**Films with (110) faces: calculated ionisation energy, electron affinity and minimum direct gap**

For 15 films with (110) faces, the ionisation energy, electron affinity and minimum direct gap were calculated with PBEsol in GPAW. The values are collected in the following table.

```
crystal	crystal structure	film	ionisation energy (eV)	electron affinity (eV)	minimum direct gap (eV)
LiH(110)	rock salt	5.6 Å	4.371	1.230	3.14
InSb(110)	zinc blende	11.5 Å	4.555	3.986	0.61
SnSe(110)	–	8 Å, Se at the surface	4.559	3.956	0.66
In5Sb3As2(110)	–	12 Å, As at the surface	4.653	4.204	0.45
Si(110)	C2/m	13.9 Å, H-capped	4.663	3.681	1.30
SiGe(110)	zinc blende	5.9 Å, H-capped	4.686	3.245	1.44
GaB2As3(110)	Cmc2_1	10.7 Å	4.851	4.069	1.44
RuS2(110)	Pa-3	7.9 Å	4.861	4.704	0.21
HgTe(110)	zinc blende	9.2 Å	4.898	4.248	0.65
InAs(110)	–	9 Å, As at the surface	4.924	4.082	0.84
Zn2SeO(110)	–	8 Å, O at the surface	5.469	4.962	0.51
LiI(110)	rock salt	6.3 Å	5.482	2.244	3.28
MgCdTe2(110)	I-42d	6.9 Å	5.509	3.606	1.97
Hg2SeS(110)	–	9 Å, S at the surface	5.533	4.957	0.58
Rb2NiF6(110)	Fm-3m	11.9 Å	7.627	6.147	1.48
```

The minimum direct gap and the electron affinity tend to move in opposite directions: where the minimum direct gap is larger, the electron affinity is mostly smaller. The trend does not hold for Rb2NiF6(110) and InSb(110). Although the minimum direct gap of Rb2NiF6(110) is larger, at 1.48 eV compared with 0.61 eV, its electron affinity is larger: 6.147 eV against 3.986 eV. The electron affinity ranges from 1.230 eV for LiH(110) to 6.147 eV for Rb2NiF6(110).